The table below lists the formation energy, volume per atom and band gap of 9 crystals that contain beryllium, all calculated with r2SCAN+rVV10 in VASP.

```
crystal,structure,formation energy (eV/atom),volume per atom (Å³),band gap (eV)
BeS,wurtzite,-1.27,14.41,4.03
BeS,P-3m1,-1.15,15.81,4.01
BeS,zinc blende,-1.28,14.38,3.53
ZnBeS2,P3m1,-1.09,16.85,3.51
Mg3BeC8,Immm,0.45,11.81,2.63
MgBe3C8,Immm,0.67,10.32,2.08
BeS,NiAs type,-0.73,12.32,1.79
BePbS2,P-6m2,-0.66,24.75,1.37
BeHgS2,P3m1,-0.61,19.40,1.10
```

BeS (wurtzite) has the largest band gap in the table, 4.03 eV, while BeHgS2 has the smallest, 1.10 eV. Sort the crystals by band gap, and their formation energies mostly run the other way. The trend does not hold for Mg3BeC8 and BeS (NiAs type). The band gap of Mg3BeC8 (2.63 eV) exceeds that of BeS (NiAs type) (1.79 eV), while the formation energy of Mg3BeC8 (0.45 eV/atom) is higher than the -0.73 eV/atom of BeS (NiAs type). Another exception involves MgBe3C8 and BePbS2. The band gap of MgBe3C8 is larger, at 2.08 eV compared with 1.37 eV, but its formation energy is higher: 0.67 eV/atom versus -0.66 eV/atom.